### Calculated mean nearest-neighbour distance and density of states near the Fermi level for crystals that contain calcium

Table of mean nearest-neighbour distance and density of states near the Fermi level, calculated with PBE+rVV10L in VASP, covering 7 crystals that contain calcium. Unlike the other columns, the mean atomic mass follows from the formula alone.

```
crystal             mean nearest-neighbour distance (Å)  mean atomic mass (u)  DOS within 0.2 eV of the Fermi level (states/eV per atom)
CaLi4CdSi2 (R-3m)                                  2.70                 29.55                                                        0.2
CaAlSi (P-6m2)                                     2.70                 31.72                                                        0.3
Ca2TiRuO6 (I4/m)                                   2.05                 32.51                                                        0.2
Ca2FeCuO4 (P4/mmm)                                 2.07                 32.94                                                        0.4
CaLi4CdGe2 (R-3m)                                  2.73                 40.69                                                        0.2
CaLi4CdSn2 (R-3m)                                  2.85                 52.21                                                        0.3
SrCaHg2 (Heusler)                                  3.36                132.22                                                        0.6
```

SrCaHg2 has the largest mean nearest-neighbour distance, at 3.36 Å. Ca2TiRuO6 has the smallest, at 2.05 Å. Most crystals with a higher mean atomic mass have a larger mean nearest-neighbour distance too, but the trend is not strict. Compare Ca2TiRuO6 with CaLi4CdSi2: Ca2TiRuO6 has the higher mean atomic mass (32.51 u against 29.55 u) but the smaller mean nearest-neighbour distance (2.05 Å against 2.70 Å). Replacing one element by the next one down its group raises the mean nearest-neighbour distance each time: CaLi4CdSi2 2.70 Å, CaLi4CdGe2 2.73 Å, CaLi4CdSn2 2.85 Å.

Calculations of this kind say nothing about whether each crystal can actually be made, and some of them are known only on paper.